**Computed surface energy and work function across films that contain palladium**

For this table we calculated the surface energy and work function of 9 films that contain palladium, using PBEsol as implemented in VASP.

```
crystal	crystal structure	film	surface energy (J/m²)	work function (eV)
PdSeS(010)	P2_1/c	8.5 Å	0.61	4.79
Mg3Pd(111)	Cu3Au type	9.6 Å	0.91	4.07
ThPd2Si2(100)	I4/mmm	10.4 Å	1.86	4.19
NiPdSi2(010)	Pmc2_1	17.5 Å	2.02	4.37
TiPdGe(10-10)	P-62m	15.1 Å	2.03	4.53
NiPd(11-20)	R-3m	9.3 Å	2.05	4.72
FePd(110)	P4/mmm	3.8 Å	2.11	4.75
Co2Pd4Si3(010)	Amm2	5.2 Å	2.21	4.84
PdRu3(111)	Cu3Au type	4.4 Å	2.29	5.26
```

The highest surface energy in this set belongs to PdRu3(111) (2.29 J/m²). The lowest belongs to PdSeS(010) (0.61 J/m²). Crystals with a higher surface energy tend to have a larger work function as well, though not in every case. The trend does not hold for NiPdSi2(010) and PdSeS(010). NiPdSi2(010) has a higher surface energy than PdSeS(010) (2.02 J/m² and 0.61 J/m²). Its work function of 4.37 eV is still smaller than the 4.79 eV of PdSeS(010).